The table lists the density and Fermi velocity of 13 crystals that contain platinum, calculated with PBE in VASP 6.6.1.

| crystal | structure | density (g/cm³) | mean Fermi velocity (×10⁵ m/s) |
|---|---|---|---|
| PtW | P4/mmm | 20.18 | 4.406 |
| AuPt2 | CdI2 type | 19.92 | 3.966 |
| LuPt3 | Cu3Au type | 18.50 | 3.837 |
| Au2PdPt | P2/m | 17.39 | 4.964 |
| FePt2 | I4/mmm | 16.98 | 5.207 |
| PtRhRu2 | P4mm | 14.60 | 4.657 |
| CoNiPt | Imm2 | 13.69 | 3.118 |
| Cu2Pt | CdI2 type | 13.27 | 8.055 |
| MnCoPt | P3m1 | 12.65 | 2.716 |
| AlPt | P4/mmm | 12.49 | 8.791 |
| Cu3Pt | Pmmm | 12.31 | 6.850 |
| PdPtTe2 | R3m | 9.75 | 7.520 |
| CoPtTe2 | R-3m | 9.37 | 3.043 |

The highest Fermi velocity belongs to AlPt, the lowest to MnCoPt. The Fermi velocity does not follow the density in any clear way here.